**Calculated volume per atom, density and lattice parameter c of crystals with the hcp structure**

For 11 crystals with the hcp structure, the volume per atom, density and lattice parameter c were calculated with SevenNet-0, using SevenNet 0.13.0. The results are gathered in the table below.

```
crystal  volume per atom (Å³)  density (g/cm³)  c (Å)
Li                      20.13            0.573   4.98
Na                      37.53            1.017   6.14
Al                      16.46            2.723   4.69
Y                       32.54            4.537   5.85
Ti                      17.41            4.566   4.70
V                       13.84            6.114   4.66
In                      27.65            6.895   5.28
Sb                      27.55            7.338   5.54
Cd                      22.97            8.127   5.75
Co                      10.78            9.078   4.01
Os                      14.36           21.991   4.35
```

The volume per atom of Na, 37.53 Å³, is the largest in the table, while that of Co, 10.78 Å³, is the smallest. Crystals with a larger volume per atom tend to have a larger lattice parameter c as well. An exception is In. Its volume per atom (27.65 Å³) is larger than that of Cd (22.97 Å³), while its lattice parameter c (5.28 Å) is smaller than that of Cd (5.75 Å).